Listed here are the volume per atom and band gap of 16 crystals of two elements, as obtained from rVV10 calculations run in the unnamed plane-wave code. Unlike the other columns, the mean atomic mass is taken from the formula, not from the calculations.

```
crystal            mean atomic mass (u)  volume per atom (Å³)  band gap (eV)
TeC (P2_13)                          70                 21.10           0.00
IrTe2 (CdI2 type)                   149                 25.94           0.00
TiS2 (CdI2 type)                     37                 19.54           0.00
SiC (rock salt)                      20                  8.46           0.00
CoCl2 (C2/m)                         43                 20.67           0.43
CS2 (Pnma)                           25                 24.99           2.57
CdS (Cmcm)                           72                 22.63           0.00
HC2 (P2_1/c)                          8                  9.46           2.28
ZrSe3 (P2_1/m)                       82                 24.79           0.16
CaB6 (Pm-3m)                         15                 10.15           0.00
PbCl2 (P6_3mc)                       93                 28.89           3.37
PtO2 (CdI2 type)                     76                 11.94           1.21
YIn (CsCl type)                     102                 26.85           0.00
ZrSe2 (fluorite)                     83                 24.48           0.00
SnI2 (CdI2 type)                    124                 41.28           1.55
PdS2 (CdI2 type)                     57                 18.27           0.00
```

On the whole, a higher mean atomic mass goes together with a larger volume per atom in this table. The tendency does not hold for PtO2 and CS2. With 76 u against 25 u, PtO2 has the higher mean atomic mass, but with 11.94 Å³ against 24.99 Å³, its volume per atom is smaller. Of the crystals in the table, SnI2 has the largest volume per atom (41.28 Å³) and SiC the smallest (8.46 Å³).